The table below lists the ionisation energy, band gap and electron affinity of 10 films that contain aluminium, calculated with LDA in CP2K. The crystal structures were relaxed with r2SCAN before these calculations.

| crystal | crystal structure | film | ionisation energy (eV) | band gap (eV) | electron affinity (eV) |
|---|---|---|---|---|---|
| Al2O3(100) | C2/m | 5.7 Å | 7.237 | 4.3 | 2.9 |
| AlGaInAs3(10-10) | P6_3mc | 3.5 Å | 5.250 | 1.5 | 3.7 |
| AlInBSb3(010) | Cm | 4.2 Å | 5.117 | 1.2 | 3.9 |
| Al4As3P(010) | Cm | 9.9 Å | 5.596 | 1.7 | 3.9 |
| Al2GaInSb4(010) | Cm | 4.4 Å | 5.167 | 1.2 | 4.0 |
| Al2AsN(010) | Cm | 7.1 Å | 4.534 | 0.5 | 4.0 |
| Al2In3As5(11-20) | R3m | 8.4 Å | 5.179 | 1.1 | 4.0 |
| Al2In2BP5(010) | Cm | 3.8 Å | 5.828 | 1.8 | 4.1 |
| AlGa2As3(11-20) | P3m1 | 8.0 Å | 5.161 | 1.1 | 4.1 |
| Al2InBP4(11-20) | P3m1 | 5.6 Å | 5.202 | 0.3 | 4.9 |

Where the ionisation energy is higher, the band gap is in most cases larger too. Compared with AlInBSb3(010), Al2InBP4(11-20) has the higher ionisation energy (5.202 eV against 5.117 eV), but its band gap, 0.3 eV, is smaller than the 1.2 eV of AlInBSb3(010). Of all entries, Al2O3(100) has the largest band gap (4.3 eV) and Al2InBP4(11-20) the smallest (0.3 eV).